Elastic constant C11, Young's modulus and elastic constant C13 for a set of crystals of space group R-3m

For 11 crystals of space group R-3m, elastic constant C11, Young's modulus and elastic constant C13 were calculated with PET-OMat-S using UPET. The results are given below.

| crystal | C11 (GPa) | Young's modulus (GPa) | C13 (GPa) |
|---|---|---|---|
| BeSnSe2 | 72 | 40.25 | 47 |
| Ca2PCl | 74 | 49.95 | 17 |
| Y4InAgHg2 | 95 | 56.32 | 36 |
| NiPtSi4 | 162 | 56.72 | 131 |
| FeNi2Bi3S8 | 89 | 70.84 | 39 |
| CoNi2RuSi8 | 195 | 104.48 | 125 |
| FeCuSi4 | 194 | 106.38 | 112 |
| Al2Ni2Ag | 176 | 121.68 | 76 |
| GaFe6Si | 300 | 171.08 | 77 |
| Co4Rh | 348 | 258.55 | 79 |
| Ta4MoC5 | 537 | 444.19 | 228 |

The elastic constant C11 ranges from 72 GPa for BeSnSe2 to 537 GPa for Ta4MoC5. A higher Young's modulus mostly goes with a higher elastic constant C11 in this table. Compared with CoNi2RuSi8, Al2Ni2Ag has a higher Young's modulus (121.68 GPa against 104.48 GPa) but a lower elastic constant C11 (176 GPa against 195 GPa), contrary to the tendency.

Some of these crystals exist only on paper, and calculations of this kind cannot show whether all of them can be made.